The 7 films that contain manganese considered here were each calculated with LDA, using CP2K 2026.2, and their work function and maximum atomic spin moment are collected in the table. All structures were first relaxed using PBE, and the present calculations were performed on these relaxed structures.

```
crystal	crystal structure	film	work function (eV)	max. spin moment of an atom (μB)
Ti2MnTe6(001)	–	8 Å, Ti at the surface	5.181	3.500
MnAlNiSi(110)	F-43m	4.0 Å	4.627	3.474
MnO(001)	rock salt	8.9 Å	2.879	4.766
MnBi(11-20)	NiAs type	4.3 Å	4.484	4.020
CaMnBi2(100)	P4/nmm	9.1 Å	3.987	3.777
MnFeNi2(100)	I-4m2	3.6 Å	3.733	4.275
Mn3Sn(0001)	P6_3/mmc	6.5 Å	4.228	3.772
```

- The largest maximum atomic spin moment in the table belongs to MnO(001), with 4.766 μB. At the other end of the range lies MnAlNiSi(110), with 3.474 μB.
- In the majority of cases, the crystals of larger work function are those of smaller maximum atomic spin moment.
- An exception is Ti2MnTe6(001). Its work function (5.181 eV) is larger than that of MnAlNiSi(110) (4.627 eV), yet its maximum atomic spin moment, 3.500 μB, is larger than the 3.474 μB of MnAlNiSi(110).